**Crystals that contain arsenic: computed mean nearest-neighbour distance, longitudinal speed of sound, Debye temperature and isotopically pure lattice thermal conductivity at 300 K**

Below you find the mean nearest-neighbour distance, longitudinal speed of sound, Debye temperature and isotopically pure lattice thermal conductivity at 300 K for 9 crystals that contain arsenic. The numbers are calculated values. We used PET-MAD-S 1.6 in UPET.

| crystal | structure | mean nearest-neighbour distance (Å) | longitudinal speed of sound (km/s) | elastic Debye temperature (K) | lattice thermal conductivity at 300 K, single isotopes (W/(m K)) |
|---|---|---|---|---|---|
| FeAs2 | Pnnm | 2.3559 | 6.23 | 525 | 36.88 |
| GaAlAs2 | P3m1 | 2.4566 | 5.20 | 349 | 32.13 |
| GaAs | zinc blende | 2.4565 | 4.72 | 324 | 38.53 |
| CuGeAsS | R3m | 2.2870 | 4.80 | 320 | 10.11 |
| AlIn2AsP2 | P3m1 | 2.4783 | 4.98 | 307 | 32.74 |
| Al4Sb3As | Amm2 | 2.5807 | 4.76 | 291 | 31.91 |
| Ga2In3As5 | Imm2 | 2.5169 | 4.25 | 265 | 14.88 |
| In3SbAsP | P3m1 | 2.6280 | 3.99 | 228 | 11.69 |
| ScAlAs2 | P3m1 | 2.5009 | 4.66 | 210 | 5.92 |

In most cases a higher longitudinal speed of sound goes with a higher Debye temperature. Take AlIn2AsP2 and GaAs. The longitudinal speed of sound of AlIn2AsP2 is higher, 4.98 km/s against 4.72 km/s. But its Debye temperature is lower, 307 K against 324 K. The 3 crystals that contain indium have a mean longitudinal speed of sound of 4.41 km/s. For the others the mean is 5.06 km/s. The highest longitudinal speed of sound belongs to FeAs2 (6.23 km/s). The lowest longitudinal speed of sound belongs to In3SbAsP (3.99 km/s).